Point defects in crystals that contain sulfur: distance to the site's neighbours and change in volume per atom

Calculations with SevenNet-0+D3(BJ) in SevenNet gave the distance to the site's neighbours and change in volume per atom listed here. The table holds 13 point defects in crystals that contain sulfur.

```
crystal,crystal structure,defect,mean distance to neighbours (Å),change in volume (%)
Mo2Se3S,P3m1,"N-doped, cell of 24 atoms",2.0509,-1.0
NaGaS2,I-42d,"Li-doped, cell of 32 atoms",2.5583,-0.7
In2SeS,P-6m2,"Cl-doped, cell of 32 atoms",2.7075,-0.6
Hf3SeS5,P3m1,"Zr-doped, cell of 36 atoms",2.5675,0.1
MoS2,P6_3/mmc,"W-doped, +2.4% biaxial strain in the (0001) plane, cell of 24 atoms",2.4182,0.3
ZrHfS4,P-3m1,"As-doped, cell of 36 atoms",2.6786,0.6
PtSnS4,P-3m1,"11.1% In, +2% biaxial strain in the (0001) plane",2.6443,0.6
GaInS2,R3m,"Pb-doped, cell of 28 atoms",2.6858,0.8
HfSnSe2S2,P3m1,25% Sb,2.9889,1.2
WMoTeS3,P3m1,"Ga-doped, cell of 36 atoms",2.6492,1.7
GaIn3Se2S2,P3m1,25% I,3.0406,2.5
ZrSnSe2S2,P3m1,25% As,2.6970,3.5
Zn2BeHg3S6,Cm,8.33% I,2.8078,5.6
```

The largest change in volume per atom in the table belongs to Zn2BeHg3S6 with 8.33% I. The smallest belongs to N-doped Mo2Se3S. As a rule, a larger distance to the site's neighbours comes with a larger change in volume per atom. The rule is not strict. The tendency does not hold for Cl-doped In2SeS and Ga-doped WMoTeS3. The distance to the site's neighbours is 2.7075 Å for Cl-doped In2SeS and 2.6492 Å for Ga-doped WMoTeS3. The change in volume per atom is -0.6 % for Cl-doped In2SeS and 1.7 % for Ga-doped WMoTeS3, so smaller for Cl-doped In2SeS. HfSnSe2S2 with 25% Sb and ZrSnSe2S2 with 25% As are another exception. The distance to the site's neighbours of HfSnSe2S2 with 25% Sb is larger, 2.9889 Å against 2.6970 Å. Yet its change in volume per atom is smaller: 1.2 % against 3.5 %.